**Table of band gap and mean nearest-neighbour distance for crystals of space group Pmm2**

Table 1 lists the band gap and mean nearest-neighbour distance of 12 crystals of space group Pmm2. I calculated all values with PW91 in SIESTA 5.4.2.

| crystal | band gap (eV) | mean nearest-neighbour distance (Å) |
|---|---|---|
| SrCaHfTiO6 | 2.765 | 2.05 |
| BaSrHfTiO6 | 2.447 | 2.13 |
| LiHf2AlO6 | 2.204 | 1.98 |
| LiHf2InO6 | 1.964 | 2.03 |
| LiHf2GaO6 | 1.532 | 2.01 |
| Ba2ScTaO6 | 1.317 | 2.17 |
| KScSn2O6 | 1.260 | 2.11 |
| Ag2AuSn | 0.000 | 2.97 |
| PbSnS2 | 0.000 | 2.89 |
| MnFe3 | 0.000 | 2.41 |
| Ta3Si5Ge8 | 0.000 | 2.46 |
| MnCoNi5Pd | 0.000 | 2.53 |

I observe a general tendency for the band gap to be smaller in crystals whose mean nearest-neighbour distance is larger, with some exceptions. An exception is BaSrHfTiO6: its mean nearest-neighbour distance of 2.13 Å is larger than that of LiHf2GaO6 (2.01 Å), but its band gap is larger, 2.447 eV compared with 1.532 eV. I also find the opposite behaviour for SrCaHfTiO6 and LiHf2AlO6, where the larger mean nearest-neighbour distance belongs to SrCaHfTiO6 (2.05 Å, compared with 1.98 Å for LiHf2AlO6) but the band gap of SrCaHfTiO6, 2.765 eV, is larger than the 2.204 eV obtained for LiHf2AlO6. The crystals BaSrHfTiO6 and KScSn2O6 have nearly the same mean nearest-neighbour distance, 2.13 Å and 2.11 Å, yet their band gaps differ clearly, 2.447 eV against 1.260 eV.

It is well established that PW91 tends to give band gaps below the measured values. Whether all of these crystals can be prepared is not addressed by calculations of this type, and several of them have so far been proposed only on paper.